Calculations with TPSS in VASP were carried out for 9 crystals of space group P-3m1, and the resulting formation energy and band gap are collected below.

| crystal | formation energy (eV/atom) | band gap (eV) |
|---|---|---|
| Ge3Sn | 0.047 | 0.000 |
| SiGe3 | 0.026 | 0.171 |
| Ti3Ru2Os | −0.761 | 0.000 |
| Li6I3N | −0.924 | 2.151 |
| Li6Br3N | −1.151 | 2.077 |
| Hf2CN4 | −1.169 | 2.525 |
| Li6NCl3 | −1.288 | 2.220 |
| Zr2NbN3 | −1.558 | 0.000 |
| Zr2HfN3 | −1.863 | 0.000 |

A mean band gap of 2.149 eV is obtained for the 3 crystals that contain lithium, compared with 0.449 eV for the rest. A clear connection between the formation energy and the band gap is not apparent in these data.